**Calculated Fermi velocity, elastic constant C13 and elastic constant C11 of crystals that contain chromium**

Using the unnamed code with PBEsol, I calculated the Fermi velocity, elastic constant C13 and elastic constant C11 of 9 crystals that contain chromium, and these are the values.

```
crystal  structure  mean Fermi velocity (×10⁵ m/s)  C13 (GPa)  C11 (GPa)
TaCrC2        R-3m                             3.9        177     528.81
CrMoC2      P4/mmm                             3.3        137     522.56
TaCrN2        I4mm                             3.2         23     461.93
NbCrC2      P4/mmm                             3.2        115     518.89
CrAuS2        R-3m                             3.0        100     119.38
ZrCrN2       P-3m1                             2.9        176     379.49
VCrCN       P4/mmm                             2.9        139     472.43
Cr2Al       I4/mmm                             2.7        128     363.91
TiCrSb2      P-3m1                             2.3         79     141.83
```

Of all entries, TaCrC2 shows the highest elastic constant C11, at 528.81 GPa, while the lowest elastic constant C11 belongs to CrAuS2, at 119.38 GPa. The Fermi velocity and the elastic constant C11 tend to go together: a higher Fermi velocity mostly comes with a higher elastic constant C11. Compared with Cr2Al, CrAuS2 has a higher Fermi velocity (3.0 ×10⁵ m/s against 2.7 ×10⁵ m/s) and still an elastic constant C11 that is lower (119.38 GPa against 363.91 GPa). The 4 crystals that contain carbon have a mean elastic constant C11 of 510.67 GPa, the others one of 293.31 GPa.